The minimum optical phonon frequency, volume per atom and maximum zone-centre phonon frequency without LO shift shown here for 15 crystals of space group P-43m come from PET-MAD-S 1.6 calculations run in UPET 0.3.1. The mean atomic mass is taken from the formula rather than from the calculations.

```
crystal,min. optical phonon at Γ (cm⁻¹),volume per atom (Å³),"max. phonon at Γ, no LO shift (cm⁻¹)",mean atomic mass (u)
Mg4ZrN4,222.1,13.1,669,27.16
Al3InN4,206.9,11.6,705,31.47
Ga4PN3,157.1,13.4,567,43.99
Ge5C3,150.0,14.4,610,49.90
InB3As4,102.7,17.1,607,55.87
Ge7C,98.8,19.7,512,65.05
Si3As4,97.8,21.9,434,54.85
Zn4Te3Se,61.0,27.0,189,90.41
MgCd3Se4,43.0,28.1,277,84.68
ZnCd3Se4,42.6,27.2,192,89.81
VHgPb3P4,40.7,27.3,373,110.78
Cs4SeS4,34.9,37.8,275,82.09
NaAg3I4,24.6,37.4,160,106.78
Y4P2Te3,-32.5,36.2,223,88.93
Nb4Ge3C,-39.9,21.4,546,75.19
```

In most cases, the crystals with a larger volume per atom show a lower minimum optical phonon frequency. Compare MgCd3Se4 with Nb4Ge3C. Although the volume per atom of MgCd3Se4 is larger (28.1 Å³ against 21.4 Å³), its minimum optical phonon frequency is higher, at 43.0 cm⁻¹ against -39.9 cm⁻¹. The minimum optical phonon frequency ranges from -39.9 cm⁻¹ for Nb4Ge3C up to 222.1 cm⁻¹ for Mg4ZrN4. Some frequencies below are listed as negative. These are imaginary frequencies, and they mean the structure isn't stable as given here.